## Silicon-doped crystals: distance to the site's neighbours, substitution energy and change in volume per atom

Here we look at 8 silicon-doped crystals. Their distance to the site's neighbours, substitution energy and change in volume per atom were calculated in SevenNet with SevenNet-0, and the table below shows the results.

```
crystal,crystal structure,defect,mean distance to neighbours (Å),substitution energy (eV),change in volume (%)
ThRu2Ge2,I4/mmm,"Si-doped, cell of 25 atoms",2.430,-0.624,-0.5
Ge,diamond,"Si-doped, cell of 54 atoms",2.444,-0.066,-0.4
Al4InSb5,R3m,"Si-doped, cell of 30 atoms",2.490,0.759,-1.5
NbP,I4_1md,"Si-doped, cell of 36 atoms",2.580,0.960,0.4
ScAlO3,R32,"Si-doped, cell of 40 atoms",1.848,1.900,-1.2
AlB2,P6/mmm,"Si-doped, cell of 24 atoms",2.383,2.049,-0.8
Rb3As,P6_3/mmc,"Si-doped, cell of 24 atoms",3.874,2.183,1.0
AlGaIn5N7,R3m,"Si-doped, cell of 42 atoms",2.525,2.687,2.9
```

The distance to the site's neighbours ranges from 1.848 Å for Si-doped ScAlO3 up to 3.874 Å for Si-doped Rb3As. On the whole, the change in volume per atom rises along with the distance to the site's neighbours: where the distance to the site's neighbours is larger, the change in volume per atom is usually larger too. Not every pair follows the trend. Compare Si-doped Al4InSb5 and Si-doped ThRu2Ge2: the distance to the site's neighbours is 2.490 Å for Si-doped Al4InSb5 and 2.430 Å for Si-doped ThRu2Ge2, while the change in volume per atom is -1.5 % and -0.5 %, so here the change in volume per atom is smaller for the crystal whose distance to the site's neighbours is larger. Averaged over the 4 crystals that contain aluminium, the distance to the site's neighbours comes to 2.312 Å, compared with 2.832 Å for the rest of the table. In distance to the site's neighbours, Si-doped Al4InSb5 and Si-doped AlGaIn5N7 hardly differ (2.490 Å against 2.525 Å). In change in volume per atom, however, they do: -1.5 % for Si-doped Al4InSb5, 2.9 % for Si-doped AlGaIn5N7. The defect energies are for neutral defects, with atoms exchanged with the pure elements.